# Calculated shear modulus, formation energy, elastic constant C13 and transverse speed of sound of crystals that contain silicon

For 9 crystals that contain silicon, the shear modulus, formation energy, elastic constant C13 and transverse speed of sound listed here come from calculations with PBEsol, carried out in the unnamed plane-wave code.

| crystal | structure | shear modulus (GPa) | formation energy (eV/atom) | C13 (GPa) | transverse speed of sound (km/s) |
|---|---|---|---|---|---|
| WSiN2 | P3m1 | 124.2 | -0.71 | 170 | 3.59 |
| ZrWSi | P3m1 | 36.2 | 0.02 | 142 | 1.95 |
| SiGeSn2O8 | I-4m2 | 80.4 | -1.87 | 138 | 3.72 |
| Zr2TaSiC4 | P3m1 | 50.6 | -0.03 | 122 | 2.79 |
| TaNiSi4 | R-3m | 73.4 | -0.28 | 105 | 3.32 |
| ZrNbSi | P3m1 | 34.3 | -0.20 | 104 | 2.35 |
| Mg2SiGeP4 | I-4 | 31.0 | -0.36 | 61 | 3.41 |
| MgSiAs2 | I-42d | 27.0 | -0.29 | 53 | 2.74 |
| Si3Sn | P3m1 | 41.2 | 0.14 | 33 | 3.37 |

The highest formation energy in the table belongs to Si3Sn, at 0.14 eV/atom, while SiGeSn2O8 sits at the other end with -1.87 eV/atom. As a rule, crystals with a higher formation energy here have a lower transverse speed of sound, though the pattern is not without exceptions. Si3Sn and ZrNbSi go against the tendency: Si3Sn has the higher formation energy of the two (0.14 eV/atom against -0.20 eV/atom), while its transverse speed of sound is higher (3.37 km/s against 2.35 km/s). Calculations like these do not establish that every crystal listed can be made, and some exist only as theoretical proposals.